Films with (111) faces: mean nearest-neighbour distance and work function

This entry records mean nearest-neighbour distance and work function for 7 films with (111) faces. None of the values are measured: each comes from a PBE calculation in VASP.

```
crystal,crystal structure,film,mean nearest-neighbour distance (Å),work function (eV)
Ti4Ta2Ni3(111),–,"10 Å, Ta at the surface",2.51,3.491
In(111),–,"9 Å, In at the surface",3.24,3.835
Ag2Sn(111),–,"8 Å, Ag at the surface",2.97,4.156
Ag(111),fcc,21.5 Å,2.92,4.425
Cu(111),fcc,12.6 Å,2.56,4.767
Au3Pd(111),Cu3Au type,7.1 Å,2.87,5.239
Au(111),fcc,4.7 Å,2.94,5.454
```

As far as this table goes, knowing the mean nearest-neighbour distance of a crystal tells one little about its work function. Ag(111) and Au(111) have almost the same mean nearest-neighbour distance (2.92 Å and 2.94 Å), yet their values of work function differ clearly: 4.425 eV against 5.454 eV. Work function runs from 3.491 eV for Ti4Ta2Ni3(111) up to 5.454 eV for Au(111).